### Computed ionisation energy, electron affinity, band gap and mean nearest-neighbour distance of films that contain scandium

For 14 films that contain scandium, ionisation energy, electron affinity, band gap and mean nearest-neighbour distance were computed with PBEsol, using VASP 6.6.1, and are collected below.

```
crystal           crystal structure                     film  ionisation energy (eV)  electron affinity (eV)  band gap (eV)  mean nearest-neighbour distance (Å)
ScAl2B3N6(11-20)                  –   9 Å, Sc at the surface                   3.407                     1.3          2.117                                 1.61
Sc2TiSiO7(010)                   Cm                    4.3 Å                   5.343                     2.1          3.225                                 1.77
ScAl3O6(100)                      –  12 Å, Sc at the surface                   6.615                     2.1          4.503                                 1.80
ScAl3N4(11-20)                 P3m1                    6.4 Å                   5.143                     2.5          2.607                                 1.86
ScZnAlO4(11-20)                 R3m                    8.1 Å                   4.960                     2.5          2.492                                 1.91
ScAlN2(010)                      Cm                   10.2 Å                   3.992                     2.0          1.997                                 1.91
ScGa3O6(0001)                     –   9 Å, Sc at the surface                   3.896                     1.3          2.582                                 1.92
YScAlN3(11-20)                 P3m1                    6.4 Å                   3.408                     2.1          1.348                                 2.00
Sc2Al3N5(001)                     –  10 Å, Sc at the surface                   2.498                     2.2          0.298                                 2.02
Sc2O3(11-20)                    R-3                   10.7 Å                   6.487                     2.8          3.728                                 2.02
ScN(110)                  rock salt                    6.3 Å                   3.486                     2.6          0.863                                 2.07
Sc4InN5(110)                 I4/mmm                    9.0 Å                   3.870                     3.1          0.792                                 2.19
Sc3In2N5(010)                  Immm                    6.8 Å                   4.035                     2.8          1.206                                 2.22
ScInN2(100)                    C2/m                   20.6 Å                   4.201                     2.7          1.530                                 2.24
```

As a rule, though with exceptions, the ionisation energy is higher in crystals whose band gap is larger. An exception is ScAl2B3N6(11-20) against Sc3In2N5(010). Its band gap is larger (2.117 eV against 1.206 eV), yet its ionisation energy is lower (3.407 eV against 4.035 eV). A further pair goes against the trend as well. Compared with ScInN2(100), ScGa3O6(0001) has the larger band gap, 2.582 eV against 1.530 eV, but its ionisation energy, at 3.896 eV, is lower than the 4.201 eV of ScInN2(100). Range of band gap: from 0.298 eV for Sc2Al3N5(001) up to 4.503 eV for ScAl3O6(100). Averaged over the 5 crystals that contain oxygen, the band gap is 3.306 eV. The remaining crystals average 1.418 eV.